# Table of band gap and formation energy across crystals of three elements

This memo covers 7 crystals of three elements. Their band gap and formation energy come from PBEsol calculations run in ABINIT 10.8.3 and are given in the table that follows. Unlike the other columns, the mean atomic mass needs no calculation, since the formula alone determines it.

```
crystal          mean atomic mass (u)  band gap (eV)  formation energy (eV/atom)
LiAlO2 (Pna2_1)                  16.5          4.972                      -2.771
AlPO4 (P3_221)                   20.3          5.714                      -2.697
ScZrH4 (R-3m)                    23.4          0.000                      -0.727
YGaO3 (R32)                      41.3          3.182                      -2.651
ZrHfN2 (P4/mmm)                  74.4          0.000                      -1.955
Al2GaSb3 (Imm2)                  81.5          0.740                      -0.119
Ta2Se8I (I422)                  101.9          0.000                      -0.570
```

In most rows, a higher formation energy is paired with a higher mean atomic mass. Treat this as a tendency, not a rule. When ScZrH4 and YGaO3 are compared, the tendency is reversed: ScZrH4 has the higher formation energy, -0.727 eV/atom against -2.651 eV/atom, yet its mean atomic mass is lower, 23.4 u against 41.3 u.

Averaged over the 3 crystals that contain oxygen, the formation energy is -2.706 eV/atom, compared with -0.843 eV/atom for the remaining crystals. Of the crystals listed, Al2GaSb3 has the highest formation energy (-0.119 eV/atom) and LiAlO2 has the lowest formation energy (-2.771 eV/atom).